Ionisation energy, band gap and mean nearest-neighbour distance of sheets that contain lead

Calculated values (r2SCAN+D3(BJ), VASP 6.6.1) of the ionisation energy, band gap and mean nearest-neighbour distance are listed for 6 sheets that contain lead.

```
crystal,form,ionisation energy (eV),band gap (eV),mean nearest-neighbour distance (Å)
PbF4,2 layers,11.2,3.030,2.04
PbO,2 layers,5.0,2.833,2.23
ZrPbBr6,3 layers,7.2,2.969,2.69
HgPbTe2,2 layers,5.4,0.261,2.89
SnPbI6,2 layers,6.4,1.075,2.93
PbI2,4 layers,6.5,2.713,3.24
```

Of all entries, PbF4 has the highest ionisation energy and PbO the lowest: 11.2 eV and 5.0 eV. The ionisation energy tends to be higher where the band gap is larger. Counterexample: PbO and SnPbI6. Band gap: 2.833 eV and 1.075 eV. Ionisation energy: 5.0 eV and 6.4 eV. So PbO has the larger band gap and yet the lower ionisation energy.